## Results for crystals that contain mercury: density of states near the Fermi level, density and mean nearest-neighbour distance

Below are calculated values for 7 crystals that contain mercury. The table gives the density of states near the Fermi level, density and mean nearest-neighbour distance, computed with optB88-vdW in SIESTA 5.4.2. The mean atomic mass column is not computed. It is fixed by the chemical formula.

```
crystal,mean atomic mass (u),DOS within 0.2 eV of the Fermi level (states/eV per atom),density (g/cm³),mean nearest-neighbour distance (Å)
HgPdPb4 (I422),189,0.41,11.574,3.079
ZrHg3 (Cu3Au type),173,0.81,13.836,3.087
HgSnBiAs (R3m),151,0.38,7.210,2.750
TlHgBr3 (cubic perovskite),129,0.15,6.244,3.008
CaHgSn2 (P4/mmm),120,0.48,7.642,3.314
CaHgBiF (P4/nmm),117,0.11,8.559,2.733
KHgBr3 (cubic perovskite),96,0.16,4.606,3.016
```

At the top of the range in mean nearest-neighbour distance is CaHgSn2, with 3.314 Å. At the bottom is CaHgBiF, with 2.733 Å. The mean nearest-neighbour distance and the density of states near the Fermi level tend to rise together. A larger mean nearest-neighbour distance usually comes with a higher density of states near the Fermi level. An exception to the trend: TlHgBr3 has a larger mean nearest-neighbour distance than HgSnBiAs (3.008 Å against 2.750 Å), but a lower density of states near the Fermi level (0.15 states/eV per atom against 0.38 states/eV per atom).